For 12 crystals of space group P-6m2 that contain sulfur, the lattice parameter a and density were calculated with PBE+D3(BJ) using GPAW 26.7.0 and are given below.

| crystal | a (Å) | density (g/cm³) |
|---|---|---|
| W2TeS3 | 3.23 | 8.7 |
| ReW3S8 | 3.15 | 8.0 |
| ZrReTe2S2 | 3.53 | 7.5 |
| GaHgS2 | 4.03 | 5.5 |
| TiReTe2S2 | 3.36 | 7.7 |
| ZrSeS | 3.59 | 4.9 |
| HfWTeS3 | 3.31 | 8.0 |
| ZrHfS4 | 3.52 | 5.1 |
| GaTlS2 | 3.78 | 5.7 |
| ReMoS4 | 3.14 | 6.7 |
| ZrWTe2S2 | 3.28 | 7.7 |
| ZrW3Se4S4 | 3.28 | 7.8 |

The lattice parameter a and the density tend to run in opposite directions: a larger lattice parameter a usually comes with a lower density. The tendency fails for HfWTeS3 and ReMoS4. Although HfWTeS3 has the larger lattice parameter a, 3.31 Å against 3.14 Å, its density of 8.0 g/cm³ is higher than the 6.7 g/cm³ of ReMoS4. With nearly equal lattice parameter a, 3.53 Å for ZrReTe2S2 and 3.52 Å for ZrHfS4, the two crystals still differ clearly in density, 7.5 g/cm³ compared with 5.1 g/cm³.